All values below come from MEAM calculations in LAMMPS and give the maximum shift of a host atom and outward shift of the neighbours of 10 point defects in crystals that contain cobalt.

| crystal | crystal structure | defect | max. shift of a host atom (Å) | mean outward shift of neighbours (Å) |
|---|---|---|---|---|
| Fe6Co5Ni | Pmmm | Co vacancy (site 3 of 3), cell of 23 atoms | 0.1 | -0.13 |
| Fe3Co2Ni | P4/mmm | Fe vacancy (next to 8 Co and 6 Fe), cell of 23 atoms | 0.1 | -0.05 |
| TiCo2 | cubic Laves | Co vacancy, cell of 23 atoms | 0.1 | -0.08 |
| Fe3Co2 | I4/mmm | Co-on-Fe antisite (next to 8 Co), cell of 25 atoms | 0.0 | -0.04 |
| Co5Ni4 | I4/mmm | Co vacancy (next to 6 Co and 6 Ni), cell of 26 atoms | 0.0 | 0.00 |
| MnCo4Ni3 | P-4m2 | Ni-on-Mn antisite, cell of 32 atoms | 0.0 | -0.01 |
| CoNi3 | Cu3Au type | Ni vacancy, cell of 31 atoms | 0.0 | 0.01 |
| MnFeCo3Ni3 | R-3m | Co-on-Fe antisite, cell of 32 atoms | 0.0 | -0.01 |
| MnFeCoNi5 | P4/mmm | Co-on-Ni antisite (next to 4 Mn and 8 Ni), cell of 32 atoms | 0.0 | 0.00 |
| CoNi | R-3m | Ni-on-Co antisite, cell of 32 atoms | 0.0 | 0.00 |

Sorting by outward shift of the neighbours roughly reverses the order by maximum shift of a host atom: the larger the outward shift of the neighbours, the smaller the maximum shift of a host atom, on the whole. At the top in outward shift of the neighbours stands the Ni vacancy in CoNi3 with 0.01 Å, at the bottom the Co vacancy in Fe6Co5Ni with -0.13 Å.